## Calculated ionisation energy, mean nearest-neighbour distance, electron affinity and band gap of sheets that contain silicon

For 9 sheets that contain silicon, the ionisation energy, mean nearest-neighbour distance, electron affinity and band gap come from calculations with PBE in the unnamed plane-wave code. The table collects them.

```
crystal     ionisation energy (eV)  mean nearest-neighbour distance (Å)  electron affinity (eV)  band gap (eV)
FeAu2SiS4                     4.96                                2.237                    4.66           0.29
HfTiSi2Te8                    4.63                                2.687                    4.07           0.56
Au2HgSiS4                     5.48                                2.255                    4.53           0.95
ZnAu2SiS4                     5.27                                2.236                    3.59           1.67
MgAu2SiS4                     5.41                                2.245                    3.45           1.96
SiSe2                         5.94                                2.298                    3.27           2.67
Si2Se3S                       6.01                                2.227                    3.22           2.79
SiS2                          6.61                                2.145                    3.17           3.44
SiF4                         10.66                                1.678                    3.87           6.79
```

The largest mean nearest-neighbour distance belongs to HfTiSi2Te8, at 2.687 Å. The smallest belongs to SiF4, at 1.678 Å. As a tendency, the mean nearest-neighbour distance is smaller in crystals whose ionisation energy is higher. Compare SiSe2 with FeAu2SiS4. The ionisation energy is 5.94 eV for SiSe2 and 4.96 eV for FeAu2SiS4. The mean nearest-neighbour distance is 2.298 Å for SiSe2 and 2.237 Å for FeAu2SiS4, so it is larger for the crystal with the higher ionisation energy.